**Calculated substitution energy, change in volume per atom and distance to the site's neighbours for boron-doped crystals**

For 9 boron-doped crystals, the substitution energy, change in volume per atom and distance to the site's neighbours were calculated with SevenNet-0 in SevenNet, and the results are collected below.

```
crystal,crystal structure,defect,substitution energy (eV),change in volume (%),mean distance to neighbours (Å)
GeSn,zinc blende,"B-doped, cell of 32 atoms",1.323,-4.3,2.15
SiO2,C2/c,"B-doped, cell of 24 atoms",4.000,-3.9,1.47
Si9Ge,Imm2,"B-doped, cell of 30 atoms",0.498,-2.3,2.14
TiTaCN,R3m,"B-doped, cell of 28 atoms",0.133,0.8,2.21
Zr3CN2,C2/m,"B-doped, cell of 24 atoms",0.650,0.8,2.35
Hf2SiC,Imm2,"B-doped, cell of 32 atoms",-0.629,0.9,2.05
SnGeSiC,R3m,"B-doped, cell of 28 atoms",-0.536,1.0,2.03
VSi3C4,P3m1,"B-doped, cell of 32 atoms",1.445,1.6,2.00
HfTiN,Cmmm,"B-doped, cell of 24 atoms",2.720,2.4,2.29
```

Among these crystals, B-doped Hf2SiC has the lowest substitution energy, -0.629 eV, and B-doped SiO2 the highest, 4.000 eV. Knowing the substitution energy of one of these crystals tells us little about its distance to the site's neighbours. The 5 crystals that contain carbon have a mean substitution energy of 0.213 eV, against 2.135 eV for the others. Each defect is neutral, and its energy assumes that atoms are exchanged with the pure elements.